Computed Poisson's ratio and shear modulus for crystals that contain tantalum

The table lists the Poisson's ratio and shear modulus of 7 crystals that contain tantalum, calculated with MACE-MPA-0 in MACE 0.3.16.

```
crystal	structure	Poisson's ratio	shear modulus (GPa)
TiTaB2	R-3m	0.26	136
Zr2TaNbN4	P-6m2	0.28	154
TaCrN2	Imm2	0.29	129
Ta4CoNi3Si4	Pm	0.30	116
Ti3TaO8	Pmmm	0.30	89
TiTa2Co8W	P3m1	0.34	73
Ta5Mo3	P4/mmm	0.37	72
```

The lowest shear modulus in the table belonged to Ta5Mo3 (72 GPa), the highest to Zr2TaNbN4 (154 GPa). On the whole, the Poisson's ratio fell as the shear modulus rose, though not in every case. This did not hold for Zr2TaNbN4 and TiTaB2. Zr2TaNbN4 had a higher shear modulus (154 GPa, against 136 GPa for TiTaB2), and yet its Poisson's ratio was higher: 0.28 against 0.26. Calculations of this kind do not tell whether every crystal here can be made. Some of them exist only on paper.